For 15 crystals of four elements, the formation energy, mean nearest-neighbour distance and Debye temperature were calculated with PBE using the unnamed code, and the results are given below. The column for mean atomic mass follows from the formula of each crystal and does not depend on the calculations.

```
crystal,structure,formation energy (eV/atom),mean nearest-neighbour distance (Å),elastic Debye temperature (K),mean atomic mass (u)
Li2TaPO6,R-3,-2.289,1.803,728.25,32
Al8Fe4CoNi3,Pm-3m,-0.501,2.473,622.97,42
YSc2In2N5,Immm,-0.914,2.292,590.54,48
Ba2SrZr3O9,P4/mmm,-3.270,2.271,529.91,52
Sr2HfNbO6,P4/mmm,-3.026,2.210,503.00,54
Sr2NbSnO6,P4/mmm,-2.462,2.207,490.45,48
ScGa3In2N6,Cm,-0.400,2.025,467.97,47
MgZn3Sn2O8,R-3m,-1.597,2.032,434.78,42
AlGa2As2N,Pm,-0.255,2.184,381.55,55
Hf2TiSnO8,P2,-2.859,2.019,372.89,54
Y4Ni3PtSb4,P-43m,-0.975,2.777,309.97,101
In2Ag3BiO6,C2/m,-0.939,2.140,256.42,72
WMoPb2O8,I-4,-1.892,1.937,237.40,69
SrCa3Hg2Sn2,P-4m2,-0.661,3.351,224.01,106
Sn4Te2SeS5,Cm,-0.280,2.673,203.93,81
```

The highest Debye temperature belongs to Li2TaPO6, at 728.25 K, while Sn4Te2SeS5 has the lowest, at 203.93 K. The mean atomic mass and the Debye temperature tend to move in opposite directions: a higher mean atomic mass usually goes with a lower Debye temperature. An exception is Ba2SrZr3O9, whose mean atomic mass of 52 u is higher than that of MgZn3Sn2O8 (42 u), while its Debye temperature, 529.91 K, is higher than that of MgZn3Sn2O8, 434.78 K.